### Calculated mean nearest-neighbour distance and density of states near the Fermi level of crystals of space group P3m1

This table holds calculated mean nearest-neighbour distance and density of states near the Fermi level for 10 crystals of space group P3m1, obtained with revPBE in SIESTA 5.4.2.

```
crystal    mean nearest-neighbour distance (Å)  DOS within 0.2 eV of the Fermi level (states/eV per atom)
TaNbN2                                   1.992                                                      0.255
InBP2                                    2.160                                                      0.079
GaBSb2                                   2.437                                                      0.068
Al3NiPt                                  2.500                                                      0.216
Al3NiAg                                  2.509                                                      0.200
Si2GeSn                                  2.519                                                      0.204
CuAgIrRu                                 2.674                                                      0.824
Cd3SiS                                   2.793                                                      0.419
InAgAu2Sn                                2.847                                                      0.356
Zr2GeSn                                  2.871                                                      0.747
```

Where the density of states near the Fermi level was higher, the mean nearest-neighbour distance was usually larger too. This did not hold for TaNbN2 and Al3NiAg. TaNbN2 had a higher density of states near the Fermi level (0.255 states/eV per atom, against 0.200 states/eV per atom for Al3NiAg), and yet its mean nearest-neighbour distance was smaller: 1.992 Å against 2.509 Å. At the top of the range in density of states near the Fermi level stood CuAgIrRu with 0.824 states/eV per atom, and at the bottom GaBSb2 with 0.068 states/eV per atom.